Here we compare 13 crystals that contain platinum by their density, shear modulus, Poisson's ratio and Debye temperature. All values come from calculations with SevenNet-0 in SevenNet.

| crystal | density (g/cm³) | shear modulus (GPa) | Poisson's ratio | elastic Debye temperature (K) |
|---|---|---|---|---|
| Cr3Pt2W3 (R32) | 15.631 | 51.3 | 0.4100 | 250.26 |
| PtIrSi2 (Pmn2_1) | 12.271 | 33.9 | 0.4033 | 227.14 |
| NbPt2Mo5 (P-4m2) | 12.347 | 51.6 | 0.4013 | 272.39 |
| Pd3Pt (Cu3Au type) | 13.783 | 46.4 | 0.3760 | 247.17 |
| Cu3AgPt (R3m) | 11.561 | 39.2 | 0.3736 | 255.50 |
| Cu2PtRh (C2/m) | 12.925 | 56.0 | 0.3722 | 292.41 |
| Ni2PdPt (P2/m) | 12.884 | 62.4 | 0.3584 | 309.82 |
| Fe5Ni2Pt3 (P4/mmm) | 12.670 | 61.4 | 0.3565 | 314.59 |
| Cu5Pt3 (P2/m) | 13.883 | 58.3 | 0.3558 | 288.39 |
| Fe2Ni2Pt3Rh (Cmmm) | 14.335 | 72.9 | 0.3181 | 317.43 |
| Fe3Co2Pt (P4/mmm) | 10.920 | 57.5 | 0.3154 | 332.42 |
| KInPt (half-Heusler) | 6.922 | 19.0 | 0.2959 | 181.40 |
| Fe2CoPt (Cmmm) | 12.130 | 61.7 | 0.2253 | 320.06 |

Of all entries, Fe2Ni2Pt3Rh has the highest shear modulus, at 72.9 GPa, and KInPt the lowest shear modulus, at 19.0 GPa. The shear modulus and the Debye temperature tend to rise together: a higher shear modulus usually comes with a higher Debye temperature. The tendency does not hold for Ni2PdPt and Fe3Co2Pt. Although Ni2PdPt has a higher shear modulus (62.4 GPa against 57.5 GPa), its Debye temperature is lower than that of Fe3Co2Pt (309.82 K against 332.42 K). On average, the shear modulus is 65.6 GPa for the 3 crystals that contain nickel and 47.5 GPa for the rest.